## The density of states near the Fermi level, distance to the site's neighbours and change in volume per atom of point defects in crystals that contain antimony

The table below lists the density of states near the Fermi level, distance to the site's neighbours and change in volume per atom of 12 point defects in crystals that contain antimony, which I calculated with PBE+D3(BJ) in VASP.

\begin{tabular}{lrrrrr}
\hline
crystal & crystal structure & defect & DOS within 0.4 eV of the Fermi level (states/eV per atom) & mean distance to neighbours (Å) & change in volume (\%) \\
\hline
GaSbTe3 & R3m & 25\% Pb & 0.42 & 3.10 & 3.314 \\
VSbS4 & P-6m2 & Hf-doped, cell of 24 atoms & 0.45 & 2.54 & 2.953 \\
GaSbTeSe2 & R3m & Bi-doped, cell of 35 atoms & 0.19 & 3.00 & 0.583 \\
BiSbTe3 & Cm & 5.56\% As & 0.24 & 2.77 & -2.219 \\
In2Sb2Te5Se & Cm & 10\% Bi & 0.36 & 3.03 & -0.161 \\
SbI4 & Imma & Pb-doped, cell of 30 atoms & 0.63 & 3.22 & 1.520 \\
NbSbS4 & P-6m2 & Hf-doped, cell of 24 atoms & 0.57 & 2.55 & 1.808 \\
AuSbTe2 & R3m & Pb-doped, cell of 28 atoms & 0.55 & 3.09 & 2.623 \\
InSbTe3 & R3m & 4.76\% Br & 0.27 & 3.06 & 0.657 \\
Sb4P3Cl3 & Pm & 16.7\% S & 0.18 & 2.54 & -0.016 \\
VSbSe4 & P-6m2 & 25\% Cl & 0.33 & 2.88 & 1.107 \\
TaSbSe2S2 & P-6m2 & 12.5\% I & 0.54 & 3.13 & 4.886 \\
\hline
\end{tabular}

Where the change in volume per atom is larger, the density of states near the Fermi level is mostly higher as well. Not every pair fits. For GaSbTe3 with 25% Pb and Pb-doped SbI4 the change in volume per atom is 3.314 % and 1.520 %, the density of states near the Fermi level 0.42 states/eV per atom and 0.63 states/eV per atom, so GaSbTe3 with 25% Pb has the lower density of states near the Fermi level in spite of its larger change in volume per atom. Among the 3 crystals that contain sulfur, the density of states near the Fermi level averages 0.52 states/eV per atom. Among the others it averages 0.35 states/eV per atom.